Bulk modulus and longitudinal speed of sound in crystals that contain mercury

With PET-OMat-S in UPET 0.3.1, we calculate the bulk modulus and longitudinal speed of sound of 13 crystals that contain mercury and list them below. We obtain the mean atomic mass from the formula alone, not from the calculations.

```
crystal	bulk modulus (GPa)	mean atomic mass (u)	longitudinal speed of sound (km/s)
CdAg2HgAs2S6 (P1)	26.7	72.6	2.945
Cd4HgS5 (R3m)	52.6	81.1	3.845
GaIn3Hg2Se8 (C2)	25.5	103.4	2.781
K3ZnHg2Sb3 (R32)	21.1	105.5	2.766
Zn2CdHgTe2Se2 (Pm)	41.8	107.1	3.322
MgZn2HgTe4 (Cm)	37.4	108.3	3.280
HgPd2Se3 (P-3m1)	44.2	108.4	2.816
LiCuHgI4 (P222)	14.0	111.2	2.117
In8CdHgSb8Se2 (Cm)	38.6	118.2	3.307
ZnHg5Se5S (Pm)	43.5	124.6	2.995
FeHgSb2 (P-3m1)	44.4	125.0	2.861
ZnCdHgTe3 (Cc)	36.3	126.9	3.042
ZnHg2Te3 (C2)	15.6	141.6	1.987
```

Where the bulk modulus is higher, the longitudinal speed of sound tends to be higher too. Compare HgPd2Se3 and MgZn2HgTe4. The bulk modulus of HgPd2Se3 is higher, 44.2 GPa against 37.4 GPa, but its longitudinal speed of sound is lower: 2.816 km/s against 3.280 km/s. The longitudinal speed of sound is highest for Cd4HgS5 and lowest for ZnHg2Te3: 3.845 km/s against 1.987 km/s. If we take the 5 crystals that contain cadmium, their longitudinal speed of sound averages 3.292 km/s. The rest average 2.700 km/s.